For 11 crystals of four elements, the mean nearest-neighbour distance, density of states near the Fermi level and density were calculated with PBEsol. The calculations were run in VASP 6.6.1, and the results are collected in the table. No calculation is needed for the mean atomic mass, which is given by the formula. Whether every one of these crystals can actually be made is not shown by such calculations, and some are known only on paper.

```
crystal             mean nearest-neighbour distance (Å)  DOS within 0.2 eV of the Fermi level (states/eV per atom)  mean atomic mass (u)  density (g/cm³)
Lu6ZnGeC2 (P4/mmm)                                2.512                                                      0.404                121.19             9.99
CoAg4PdSn2 (Pm)                                   2.777                                                      0.581                104.28            10.41
Hf2WMoN4 (C2/m)                                   2.201                                                      0.242                 86.60            13.47
CrCoRuSi (F-43m)                                  2.481                                                      0.575                 60.02             8.48
Al5CuWMo (P4/mmm)                                 2.655                                                      0.118                 59.78             6.89
Ti2SnBrN3 (P4/mmm)                                2.208                                                      0.453                 48.05             6.17
K2AgRuF6 (Fm-3m)                                  2.238                                                      0.761                 40.11             4.16
Li2AlPTe (P4/mmm)                                 2.527                                                      0.186                 39.89             3.46
SrCa2CO (P3m1)                                    2.402                                                      0.925                 39.16             2.65
Si4GeSnC4 (P3m1)                                  1.943                                                      0.159                 35.17             4.47
VCrB7C (Pm)                                       1.789                                                      0.116                 19.06             4.36
```

When the crystals are compared by mean atomic mass, those with the higher values are mostly found to have a higher density too. Lu6ZnGeC2 and Hf2WMoN4 go against this. Although the mean atomic mass of Lu6ZnGeC2 (121.19 u) is higher than that of Hf2WMoN4 (86.60 u), a lower density is obtained for Lu6ZnGeC2: 9.99 g/cm³ against 13.47 g/cm³.

The lower density of Lu6ZnGeC2 compared with Hf2WMoN4 comes from the room its atoms take up: 20.135 Å³ per atom, against 10.675 Å³. Its atoms are heavier, but density is the mean atomic mass over the volume per atom, and here the difference in volume dominates. Among the listed crystals, the density is highest for Hf2WMoN4, at 13.47 g/cm³, and lowest for SrCa2CO, at 2.65 g/cm³.